### Computed transverse speed of sound and shear modulus for crystals of four elements

Using VASP, I obtained the transverse speed of sound and shear modulus of 16 crystals of four elements at the PBE level. These calculated values are listed in the table.

| crystal | transverse speed of sound (km/s) | shear modulus (GPa) |
|---|---|---|
| CaMgZnN2 (P2/c) | 4.303 | 74.5 |
| Al2GaInN4 (P-4m2) | 4.268 | 91.8 |
| YAl2GaO6 (R3) | 4.053 | 81.4 |
| Ta2NbCN2 (Amm2) | 3.783 | 167.4 |
| Al3Ga2InP6 (Cm) | 3.685 | 45.2 |
| Al2Ga3InP6 (Pm) | 3.563 | 45.7 |
| Sr3LiNbO6 (R-3c) | 3.126 | 47.0 |
| Cs2Al2SO3 (R-3m) | 2.954 | 34.6 |
| Ga2In2AsP3 (Cmm2) | 2.840 | 37.1 |
| Ga2InAs2P (Imm2) | 2.749 | 37.1 |
| InBSbAs (R3m) | 2.556 | 36.7 |
| Al2GaInSb4 (Pmm2) | 2.345 | 26.2 |
| NbCu3Se3S (R3m) | 2.139 | 22.9 |
| K2Na2PBr (P4mm) | 1.896 | 7.4 |
| ZnCd3TeSe3 (R3m) | 1.751 | 16.4 |
| CsRbGeF6 (F-43m) | 1.286 | 6.1 |

Of the crystals in the table, CaMgZnN2 has the highest transverse speed of sound, 4.303 km/s, and CsRbGeF6 has the lowest, 1.286 km/s. The transverse speed of sound and the shear modulus broadly go together in this table. A higher transverse speed of sound usually comes with a higher shear modulus.

An exception is CaMgZnN2: its transverse speed of sound of 4.303 km/s is higher than that of Ta2NbCN2 (3.783 km/s), but its shear modulus is lower, 74.5 GPa compared with 167.4 GPa. Averaged over the 3 crystals that contain nitrogen, the transverse speed of sound is 4.118 km/s. For the other crystals the mean is 2.688 km/s.